Computed formation energy and mean nearest-neighbour distance of crystals that contain antimony

The formation energy and mean nearest-neighbour distance shown in the table for 7 crystals that contain antimony are not measured but computed, using PBEsol as implemented in VASP. Mean atomic mass is included for comparison, but it comes from the formula and not from the calculations.

| crystal | formation energy (eV/atom) | mean nearest-neighbour distance (Å) | mean atomic mass (u) |
|---|---|---|---|
| Ga2SbAs3 (P3m1) | −0.0209 | 2.50 | 81 |
| AlSb2AsP2 (P3m1) | 0.0621 | 2.52 | 68 |
| AlGa2InSb3As (Cm) | −0.1315 | 2.58 | 90 |
| GaIn3Sb3As (Aem2) | −0.1013 | 2.64 | 107 |
| SnBiSbSe4 (I-4m2) | −0.2636 | 2.88 | 109 |
| LaSb2 (Cmce) | −0.8960 | 3.05 | 127 |
| LaYSb2Te2 (P4mm) | −1.2189 | 3.13 | 121 |

Crystals with a larger mean nearest-neighbour distance tend to have a lower formation energy, although this is a tendency rather than a strict rule. Compare AlSb2AsP2 with Ga2SbAs3: AlSb2AsP2 has the larger mean nearest-neighbour distance, 2.52 Å against 2.50 Å, while its formation energy of 0.0621 eV/atom is higher than the −0.0209 eV/atom of Ga2SbAs3.